For 12 crystals that contain cadmium, the band gaps were calculated with HSE06 using VASP. The results are collected in the following table. The crystal structures used in these calculations had previously been relaxed with PBEsol. Mean atomic masses are included for reference. They follow from the formula and are not outputs of the calculations. Whether all of these crystals can actually be prepared is not determined by the calculations, and several of them exist only on paper.

| crystal | mean atomic mass (u) | band gap (eV) |
|---|---|---|
| Cd4Pt (Ccce) | 128.94 | 0.0 |
| Cd5HgTe4Se2 (P3m1) | 119.25 | 0.7 |
| CdCu2GeSe4 (I-42m) | 78.50 | 0.8 |
| Zn2CdTeS2 (P3m1) | 72.48 | 1.2 |
| Zn3Cd3TeSe3S2 (Cm) | 80.17 | 1.9 |
| BeCdSeS (R3m) | 58.11 | 2.1 |
| Zn3CdSe4 (Pm) | 78.05 | 2.2 |
| TaCd2N3 (C2/m) | 74.63 | 2.2 |
| VInCd2O6 (C2/m) | 48.66 | 2.5 |
| V2CdO6 (C2/m) | 34.48 | 3.5 |
| Mg5Cd3S8 (P-4) | 44.70 | 3.6 |
| Cd2MoSiO7 (Cm) | 41.90 | 3.7 |

Of the crystals in the table, Cd2MoSiO7 has the largest band gap at 3.7 eV, and Cd4Pt the smallest at 0.0 eV. Crystals with a larger band gap tend to have a lower mean atomic mass, although the relation is not strict. Not every pair follows the trend, however. Zn3CdSe4 has a larger band gap than Zn2CdTeS2, with 2.2 eV compared with 1.2 eV, but its mean atomic mass of 78.05 u is higher than the 72.48 u of Zn2CdTeS2. Averaged over the 3 crystals that contain oxygen, the band gap is 3.2 eV. For the others, the average is 1.6 eV.